Here we collect 8 crystals with the Heusler structure and list their bulk modulus, lattice parameter a, longitudinal speed of sound and elastic constant C11. All values were calculated with PET-OMat-S, using UPET.

| crystal | bulk modulus (GPa) | a (Å) | longitudinal speed of sound (km/s) | C11 (GPa) |
|---|---|---|---|---|
| KLi2Sb | 24.7 | 7.215 | 3.6 | 53.52 |
| ZnNi2Pb | 110.7 | 6.194 | 3.5 | 125.57 |
| Zr2MnAl | 124.6 | 6.586 | 5.2 | 158.92 |
| TiCo2Mo | 173.8 | 5.996 | 5.3 | 191.69 |
| AlGaRu2 | 197.7 | 6.032 | 5.9 | 284.90 |
| TiCr2Mo | 200.8 | 6.025 | 6.0 | 309.73 |
| TaFeRu2 | 226.4 | 6.175 | 5.3 | 315.91 |
| V2WMo | 227.8 | 6.155 | 5.2 | 344.94 |

The highest longitudinal speed of sound in the table belongs to TiCr2Mo, at 6.0 km/s, and the lowest to ZnNi2Pb, at 3.5 km/s. Here longitudinal speed of sound and lattice parameter a tend to go in opposite directions: where the longitudinal speed of sound is higher, the lattice parameter a is mostly smaller. The tendency does not hold everywhere. Take AlGaRu2 and TiCo2Mo: AlGaRu2 has the higher longitudinal speed of sound, 5.9 km/s against 5.3 km/s, but its lattice parameter a of 6.032 Å is larger than the 5.996 Å of TiCo2Mo. It helps to group the crystals. Those that contain molybdenum, 3 in all, have a mean longitudinal speed of sound of 5.5 km/s, while the others come to 4.7 km/s.